Formation energy and density of states near the Fermi level across crystals that contain rubidium

Using PBE as implemented in GPAW, we obtain the formation energy and density of states near the Fermi level of 18 crystals that contain rubidium, shown in the table. Only the mean atomic mass derives from the formula itself, not from the calculations.

<table>
<tr><th>crystal</th><th>formation energy (eV/atom)</th><th>DOS within 0.2 eV of the Fermi level (states/eV per atom)</th><th>mean atomic mass (u)</th></tr>
<tr><td>RbKCo2F6 (Fm-3m)</td><td>−2.133</td><td>1.54</td><td>35.64</td></tr>
<tr><td>RbKCu2F6 (Fm-3m)</td><td>−2.051</td><td>0.36</td><td>36.56</td></tr>
<tr><td>Rb2WCl2F4 (P4/mmm)</td><td>−1.768</td><td>0.91</td><td>55.74</td></tr>
<tr><td>RbLaRu2O6 (P4/mmm)</td><td>−1.655</td><td>0.70</td><td>52.25</td></tr>
<tr><td>Rb2MoCl6 (Fm-3m)</td><td>−1.485</td><td>0.69</td><td>53.29</td></tr>
<tr><td>RbHgBr3 (cubic perovskite)</td><td>−1.062</td><td>0.13</td><td>105.15</td></tr>
<tr><td>Rb4VS4 (P-43m)</td><td>−1.057</td><td>0.58</td><td>57.89</td></tr>
<tr><td>Rb2InAuI6 (P4/mmm)</td><td>−0.895</td><td>0.11</td><td>124.41</td></tr>
<tr><td>Rb2InAuI6 (Fm-3m)</td><td>−0.893</td><td>0.23</td><td>124.41</td></tr>
<tr><td>Rb2HfCdSe4 (P-6m2)</td><td>−0.802</td><td>0.55</td><td>97.22</td></tr>
<tr><td>RbHgSe (Cmcm)</td><td>−0.448</td><td>1.15</td><td>121.68</td></tr>
<tr><td>RbFeNiAs2 (I-4m2)</td><td>−0.351</td><td>0.51</td><td>69.97</td></tr>
<tr><td>RbC8 (P6/mmm)</td><td>−0.147</td><td>0.24</td><td>20.17</td></tr>
<tr><td>Rb5Hg3 (P3m1)</td><td>−0.114</td><td>0.66</td><td>128.64</td></tr>
<tr><td>RbB2C6 (Amm2)</td><td>−0.077</td><td>0.23</td><td>19.91</td></tr>
<tr><td>RbHg4As3 (P4/mmm)</td><td>−0.029</td><td>0.38</td><td>139.07</td></tr>
<tr><td>CsRb (CsCl type)</td><td>−0.011</td><td>1.09</td><td>109.19</td></tr>
<tr><td>Rb5Ag3 (P3m1)</td><td>0.094</td><td>0.52</td><td>93.87</td></tr>
</table>

With 1.54 states/eV per atom, RbKCo2F6 tops the table in density of states near the Fermi level, and Rb2InAuI6 (P4/mmm) comes last with 0.11 states/eV per atom. The formation energy and the density of states near the Fermi level show no clear relation in this table. Crystals that contain fluorine, 3 in number, reach a mean density of states near the Fermi level of 0.94 states/eV per atom, while the others reach 0.52 states/eV per atom.